### Crystals that contain fluorine: bulk modulus and band gap

Below you'll find bulk modulus and band gap for 6 crystals that contain fluorine. These are calculated values (WC, run in ABINIT). With WC, calculated band gaps usually come out below measured ones.

| crystal | structure | bulk modulus (GPa) | band gap (eV) |
|---|---|---|---|
| MgAgF3 | cubic perovskite | 87.7 | 1.90 |
| CsMgF3 | cubic perovskite | 69.4 | 6.86 |
| BaF2 | fluorite | 61.0 | 6.93 |
| RbMgF3 | cubic perovskite | 71.3 | 7.11 |
| KMgF3 | cubic perovskite | 70.6 | 7.12 |
| CaF2 | fluorite | 86.3 | 7.38 |

There's no clear trend linking the band gap to the bulk modulus among these crystals. Down one group of the periodic table, KMgF3 7.12 eV, RbMgF3 7.11 eV, CsMgF3 6.86 eV, the band gap drops at each step. CaF2 has the largest band gap in the table (7.38 eV), and MgAgF3 has the smallest band gap (1.90 eV).